# Table of effective electron mass and band gap for crystals of three elements

This table holds calculated values, not measured ones: the effective electron mass and band gap of 12 crystals of three elements, obtained with SCAN in VASP. For the structures themselves I relied on a prior relaxation with r2SCAN. The column for mean atomic mass needs no calculation. It follows from the formula of each crystal.

| crystal | mean atomic mass (u) | electron mass (mₑ) | band gap (eV) |
|---|---|---|---|
| Mg5Te4S (I-4m2) | 66.40 | 0.254 | 2.73 |
| Mg4TeS3 (Pm) | 40.12 | 0.258 | 2.61 |
| LuInO3 (R-3c) | 67.56 | 0.295 | 1.86 |
| RbNaSe (half-Heusler) | 62.48 | 0.301 | 2.22 |
| In2Si2O7 (C2/m) | 36.16 | 0.372 | 3.51 |
| Cu2PbO2 (C2/c) | 73.26 | 0.410 | 0.77 |
| Sc5In2N7 (C2/m) | 39.46 | 0.421 | 1.29 |
| YH2Cl (P6/mmm) | 31.59 | 0.635 | 0.66 |
| Ca2HfO4 (Pbam) | 46.09 | 0.660 | 4.30 |
| Li2PbF6 (P321) | 37.23 | 0.963 | 4.03 |
| Hf3TiSe8 (P1) | 101.26 | 1.010 | 0.50 |
| HfWO5 (C2) | 63.19 | 2.255 | 2.71 |

Of all the crystals here, HfWO5 has the largest effective electron mass (2.255 mₑ), while Mg5Te4S has the smallest (0.254 mₑ). There is no clear tendency linking the effective electron masses and the band gaps of these crystals. If I take the 3 crystals that contain hafnium, their effective electron masses average 1.308 mₑ. For the rest of the table the average is 0.434 mₑ.